# Computed maximum shift of a host atom and defect formation energy for lithium interstitials

The table below lists the maximum shift of a host atom and defect formation energy of 18 lithium interstitials, which I calculated with PBEsol in GPAW.

| crystal | crystal structure | defect | max. shift of a host atom (Å) | defect formation energy (eV) |
|---|---|---|---|---|
| Li | R-3m | Li interstitial, +2% biaxial strain in the (111) plane, cell of 37 atoms | 0.937 | 0.7 |
| LiHS | Pmc2_1 | Li interstitial, cell of 25 atoms | 0.770 | 0.6 |
| LiAl | Fd-3m | Li interstitial, cell of 33 atoms | 0.747 | 2.0 |
| Na6ICl5 | Cmmm | Li interstitial, cell of 25 atoms | 0.522 | 1.7 |
| K2GeAs2 | Ibam | Li interstitial, cell of 31 atoms | 0.488 | 0.0 |
| Na3AuS2 | R-3c | Li interstitial, cell of 25 atoms | 0.398 | 0.7 |
| GaAs | Pa-3 | Li interstitial, cell of 33 atoms | 0.343 | 0.5 |
| CaSe | rock salt | Li interstitial, cell of 33 atoms | 0.247 | 0.9 |
| SiGe4Sn | C2 | Li interstitial, cell of 25 atoms | 0.227 | 0.1 |
| GeSeS | I2_12_12_1 | Li interstitial, cell of 37 atoms | 0.197 | -1.0 |
| YAs | rock salt | Li interstitial, cell of 33 atoms | 0.197 | 0.4 |
| AlAs | wurtzite | Li interstitial, cell of 49 atoms | 0.133 | 0.4 |
| Si5GeSn6 | Cm | Li interstitial, cell of 25 atoms | 0.109 | -0.3 |
| Ga2SbAs | P-4m2 | Li interstitial, +2.4% biaxial strain in the (001) plane, cell of 33 atoms | 0.108 | -0.4 |
| Si2Ge | P3m1 | Li interstitial, cell of 25 atoms | 0.103 | 0.2 |
| Si7Ge | R3m | Li interstitial, cell of 33 atoms | 0.091 | 0.2 |
| Si5Ge5Sn4 | Cm | Li interstitial, cell of 29 atoms | 0.082 | 0.0 |
| Sn2SeS3 | Imm2 | Li interstitial, cell of 25 atoms | 0.079 | -1.8 |

Crystals with a larger maximum shift of a host atom tend to have a higher defect formation energy as well, although the trend is not without exceptions. For the Li interstitial in GeSeS and the Li interstitial in Si7Ge, the trend is reversed: the Li interstitial in GeSeS has the larger maximum shift of a host atom of the two (0.197 Å and 0.091 Å), but the defect formation energy of the Li interstitial in GeSeS (-1.0 eV) is lower than that of the Li interstitial in Si7Ge (0.2 eV). Separating the 3 crystals that contain lithium from the rest gives mean maximum shifts of a host atom of 0.818 Å and 0.222 Å, respectively.

Defect energies refer to neutral defects, with atoms exchanged with the pure elements.